Band gaps of crystals that contain potassium

The table lists the band gaps of 7 crystals that contain potassium, calculated with revPBE in ABINIT 10.8.3. Before these calculations, all structures had been relaxed with PBEsol. The mean atomic mass is not a calculated result but follows from the formula.

| crystal | structure | band gap (eV) | mean atomic mass (u) |
|---|---|---|---|
| K2SiO3 | Cmc2_1 | 4.2 | 25.7 |
| KHS | P2_1/m | 3.6 | 24.1 |
| KNbO3 | Amm2 | 2.0 | 36.0 |
| K2TaNbO6 | P4/mmm | 1.7 | 44.8 |
| K2PdC2 | P-3m1 | 1.4 | 41.7 |
| K2CuSbCl6 | Fm-3m | 0.6 | 47.6 |
| K2CuAsCl6 | Fm-3m | 0.5 | 42.9 |

Crystals with a higher mean atomic mass mostly have a smaller band gap. K2SiO3 departs from this pattern relative to KHS. Its mean atomic mass is higher, 25.7 u against 24.1 u, while its band gap is larger, 4.2 eV against 3.6 eV. At 4.2 eV, the band gap of K2SiO3 is the largest in the table. The smallest is that of K2CuAsCl6, at 0.5 eV.

revPBE usually underestimates band gaps compared with measurement.